### Calculated densities for a set of crystals of space group P-3m1 that contain selenium

For 10 crystals of space group P-3m1 that contain selenium, the densities given below were computed with Quantum ESPRESSO 7.5 at the rev-vdW-DF2 level. The mean atomic mass is fixed by the chemical formula and therefore does not depend on the calculations.

| crystal | density (g/cm³) | mean atomic mass (u) |
|---|---|---|
| ZrTiSe2S2 | 4.519 | 60 |
| Mo2Te3Se | 7.445 | 109 |
| ZrTeSe | 5.966 | 99 |
| Ba2Bi2Se5 | 6.278 | 121 |
| Ca2Bi2Se5 | 5.931 | 99 |
| Sr2Bi2Se5 | 6.136 | 110 |
| W2SeS3 | 8.050 | 90 |
| Sb2Se3 | 5.738 | 96 |
| Ga4TeSe3 | 5.053 | 80 |
| BeSe | 3.966 | 44 |

The density ranges from 3.966 g/cm³ for BeSe to 8.050 g/cm³ for W2SeS3. With some exceptions, the crystals with a higher mean atomic mass also show a higher density.

One departure from the trend concerns Sr2Bi2Se5 and W2SeS3: the mean atomic mass of Sr2Bi2Se5 is higher (110 u versus 90 u), yet its density (6.136 g/cm³) is lower than that of W2SeS3 (8.050 g/cm³). Although the atoms of Sr2Bi2Se5 are heavier, it is the less dense of the two because they occupy more space, with a volume per atom of 29.7 Å³ compared with 18.7 Å³ for W2SeS3. Along Ca2Bi2Se5 5.931 g/cm³, Sr2Bi2Se5 6.136 g/cm³, Ba2Bi2Se5 6.278 g/cm³, the density grows with each step down the group.